**Crystals of space group Cc that contain sulfur with their calculated band gap and formation energy**

Listed are 10 crystals of space group Cc that contain sulfur and their band gap and formation energy. The calculations used PBEsol and were carried out in VASP 6.6.1.

```
crystal    band gap (eV)  formation energy (eV/atom)
Al2TeSeS             2.5                       -0.77
Cd4SiS6              1.4                       -0.65
Cd4GeS6              1.3                       -0.54
Cd4SnS6              1.1                       -0.50
Cd2SeS               0.7                       -0.58
BiSbS3               0.5                       -0.26
NbCuSO2              0.3                       -1.54
ZrSnTe2S2            0.0                       -0.71
ZrSnSe2S2            0.0                       -0.87
Hg2SeS               0.0                       -0.18
```

Consider Cd4SiS6 1.4 eV, Cd4GeS6 1.3 eV, Cd4SnS6 1.1 eV. Each step down the group brings a fall in the band gap. Knowing the formation energy of a crystal here says little about its band gap.

These results say nothing about whether each crystal can actually be made. Some are known only from calculations.